## Crystals of space group I-42m: maximum zone-centre phonon frequency without LO shift and elastic constant C12

The table lists the maximum zone-centre phonon frequency without LO shift and elastic constant C12 of 7 crystals of space group I-42m, calculated with MACE-MPA-0 in MACE.

```
crystal     max. phonon at Γ, no LO shift (cm⁻¹)  C12 (GPa)
Mg2GaCuTe4                                   254         34
Hf3NbO8                                      657        155
Li2MnSnS4                                    372         40
Cu2GeO4                                      623         97
NiP4C3                                       435        103
ScGaCu2S4                                    331         71
Li2HgSiSe4                                   391         29
```

Mg2GaCuTe4 shows the lowest maximum zone-centre phonon frequency without LO shift, 254 cm⁻¹, and Hf3NbO8 the highest, 657 cm⁻¹. The table shows a tendency for the elastic constant C12 to increase with the maximum zone-centre phonon frequency without LO shift. Compare Li2HgSiSe4 with ScGaCu2S4: Li2HgSiSe4 has the higher maximum zone-centre phonon frequency without LO shift (391 cm⁻¹ versus 331 cm⁻¹) but the lower elastic constant C12 (29 GPa versus 71 GPa).